Table contents: surface energy, work function and mean nearest-neighbour distance of 10 films with (100) faces, from PBEsol calculations performed with Quantum ESPRESSO 7.5.

```
crystal         crystal structure    film  surface energy (J/m²)  work function (eV)  mean nearest-neighbour distance (Å)
TaNbN2(100)                  Imm2   8.8 Å                    3.3               4.316                                2.138
Nb4V2C3N3(100)               C2/m   4.6 Å                    2.8               4.122                                2.030
Ti2Pd(100)                 I4/mmm   6.2 Å                    2.3               3.718                                2.627
AlCoPt(100)                  I4mm   4.1 Å                    2.2               4.553                                2.416
Zr4ZnPt(100)                 C2/m   5.4 Å                    2.2               3.759                                2.755
ScTaAl2(100)               Pmn2_1   3.8 Å                    1.8               3.882                                2.653
Co3Ag(100)                   Pmmn   4.1 Å                    1.8               4.942                                2.395
SrZnCuGe2(100)              I-4m2   6.3 Å                    1.1               3.837                                2.600
CaMnSn(100)                P4/nmm   6.7 Å                    1.0               3.419                                2.795
Li4Mg(100)                   C2/m  20.5 Å                    0.6               3.079                                2.874
```

The largest mean nearest-neighbour distance is found for Li4Mg(100), the smallest mean nearest-neighbour distance for Nb4V2C3N3(100). The data show a general trend of work function falling with increasing mean nearest-neighbour distance. Compared with Nb4V2C3N3(100), AlCoPt(100) has a larger mean nearest-neighbour distance (2.416 Å against 2.030 Å), while its work function is larger (4.553 eV against 4.122 eV).